Listed below are the maximum gap near the Fermi level, change in volume per atom and substitution energy of 7 bismuth-doped crystals that contain oxygen, each of them calculated at the PBEsol level with the unnamed code.

```json
[
  {"crystal": "TiSiO4", "crystal structure": "C2", "defect": "Bi-doped, cell of 36 atoms", "max. gap near the Fermi level (eV)": 2.975, "change in volume (%)": -3.332, "substitution energy (eV)": 7.64},
  {"crystal": "Mg2ZnO3", "crystal structure": "P-3m1", "defect": "Bi-doped, cell of 48 atoms", "max. gap near the Fermi level (eV)": 1.639, "change in volume (%)": 4.926, "substitution energy (eV)": 7.63},
  {"crystal": "LaScO3", "crystal structure": "Pnma", "defect": "Bi-doped, cell of 40 atoms", "max. gap near the Fermi level (eV)": 3.785, "change in volume (%)": -0.086, "substitution energy (eV)": 5.97},
  {"crystal": "Sc2Ge2O7", "crystal structure": "C2/m", "defect": "Bi-doped, cell of 33 atoms", "max. gap near the Fermi level (eV)": 2.342, "change in volume (%)": 2.076, "substitution energy (eV)": 3.96},
  {"crystal": "MgHfIn2O6", "crystal structure": "P-3m1", "defect": "Bi-doped, cell of 40 atoms", "max. gap near the Fermi level (eV)": 0.704, "change in volume (%)": 2.804, "substitution energy (eV)": 2.61},
  {"crystal": "SnO2", "crystal structure": "Cmmm", "defect": "Bi-doped, +1% biaxial strain in the (110) plane, cell of 24 atoms", "max. gap near the Fermi level (eV)": 0.662, "change in volume (%)": 1.527, "substitution energy (eV)": 2.60},
  {"crystal": "CdSnO3", "crystal structure": "Pnma", "defect": "Bi-doped, cell of 40 atoms", "max. gap near the Fermi level (eV)": 0.935, "change in volume (%)": 2.010, "substitution energy (eV)": 2.59}
]
```

- Of all the crystals listed, Bi-doped LaScO3 shows the largest maximum gap near the Fermi level (3.785 eV), while the smallest maximum gap near the Fermi level belongs to Bi-doped SnO2 (0.662 eV).
- Looking across the table, the maximum gap near the Fermi level is mostly larger where the substitution energy is higher, even if this does not hold for every pair of crystals.
- An exception can be seen in Bi-doped TiSiO4 compared with Bi-doped LaScO3, since Bi-doped TiSiO4 has a higher substitution energy (7.64 eV as opposed to 5.97 eV) but a smaller maximum gap near the Fermi level (2.975 eV as opposed to 3.785 eV).
- Bi-doped TiSiO4 and Bi-doped Mg2ZnO3 have nearly the same substitution energy, 7.64 eV and 7.63 eV, yet their values of maximum gap near the Fermi level differ clearly, at 2.975 eV and 1.639 eV.